This table holds calculated volumes per atom for 12 crystals that contain silicon. The calculations used SevenNet-0 and were run in SevenNet. I did not calculate the mean atomic mass. It comes directly from the chemical formula.

```
crystal       structure  mean atomic mass (u)  volume per atom (Å³)
LiCoIrSi           P3m1                    72                  11.6
ZrTiSiSnO8        I-4m2                    34                  11.9
LiIr2Si         Heusler                   105                  12.3
NiPt3Si3Ge           Pm                   100                  14.9
HfTiNb2Si8           P2                    53                  15.1
Ni3Pt2Si3Ge2       P3m1                    80                  15.3
NiPt3Si2Ge2          Pm                   106                  15.3
Si2SnO6            C222                    30                  16.6
HfSiGe2O8            P3                    40                  20.1
TiSiO4              R3m                    23                  20.6
Si4Ge5Sn             Cm                    59                  23.1
Ag2HgSiSe3O          Cm                    87                  24.4
```

In this table, the mean atomic mass and the volume per atom show no clear relation. At the top of the volume per atom range is Ag2HgSiSe3O with 24.4 Å³, and at the bottom is LiCoIrSi with 11.6 Å³.